For 12 crystals of two elements we calculated the maximum zone-centre phonon frequency without LO shift, effective electron mass and minimum optical phonon frequency with PBE in GPAW. The values are set out in the following table.

\begin{tabular}{lrrrr}
\hline
crystal & structure & max. phonon at Γ, no LO shift (cm⁻¹) & electron mass (mₑ) & min. optical phonon at Γ (cm⁻¹) \\
\hline
SiO2 & P4\_12\_12 & 1163 & 0.55 & 33.5 \\
BeF2 & P3\_121 & 847 & 0.60 & 85.3 \\
Ge3N4 & I-43d & 827 & 0.20 & 143.2 \\
BP & wurtzite & 798 & 0.35 & 215.2 \\
Cu2O & Pn-3m & 618 & 0.92 & 67.0 \\
ZnO & wurtzite & 508 & 0.14 & 91.2 \\
VF2 & rutile & 456 & 0.57 & 73.1 \\
AlP & wurtzite & 426 & 0.33 & 105.0 \\
Si5Sn3 & P-43m & 413 & 0.17 & 69.1 \\
ZnS & wurtzite & 324 & 0.17 & 70.1 \\
MgTe & P6\_3mc & 269 & 0.17 & 30.8 \\
CdSe & wurtzite & 174 & 0.06 & 34.6 \\
\hline
\end{tabular}

The largest effective electron mass belongs to Cu2O (0.92 mₑ) and the smallest to CdSe (0.06 mₑ). A larger effective electron mass tends to go with a higher maximum zone-centre phonon frequency without LO shift, although not in every case. Compare VF2 with Ge3N4: effective electron mass 0.57 mₑ against 0.20 mₑ, maximum zone-centre phonon frequency without LO shift 456 cm⁻¹ against 827 cm⁻¹. Here the larger effective electron mass comes with a lower maximum zone-centre phonon frequency without LO shift, contrary to the tendency. Splitting the table, the 3 crystals that contain oxygen give a mean effective electron mass of 0.54 mₑ and the others 0.29 mₑ.